For 13 crystals of two elements, the minimum direct gaps given here come from HSE06@PBE calculations run in GPAW 26.7.0. The crystal structures were relaxed beforehand with PBE+D3(BJ). Mean atomic masses are taken from the formulas, not from the calculations.

| crystal | structure | mean atomic mass (u) | minimum direct gap (eV) |
|---|---|---|---|
| GeO2 | I4/m | 34.9 | 4.420 |
| ZnO | zinc blende | 40.7 | 2.397 |
| ZnO | P4_2/mnm | 40.7 | 2.536 |
| GeC | zinc blende | 42.3 | 4.392 |
| ZrS2 | I4_1/amd | 51.8 | 1.482 |
| SnS2 | Fd-3m | 60.9 | 2.035 |
| CdCl2 | P-3m1 | 61.1 | 4.831 |
| MgBr2 | R-3m | 61.4 | 5.578 |
| In2S3 | R-3m | 65.2 | 1.718 |
| BaCl2 | Pnma | 69.4 | 6.358 |
| PI3 | R-3 | 102.9 | 2.853 |
| WSe3 | P4/mbm | 105.2 | 1.183 |
| PbI2 | P3m1 | 153.7 | 2.814 |

No clear link between mean atomic mass and minimum direct gap appears among these crystals.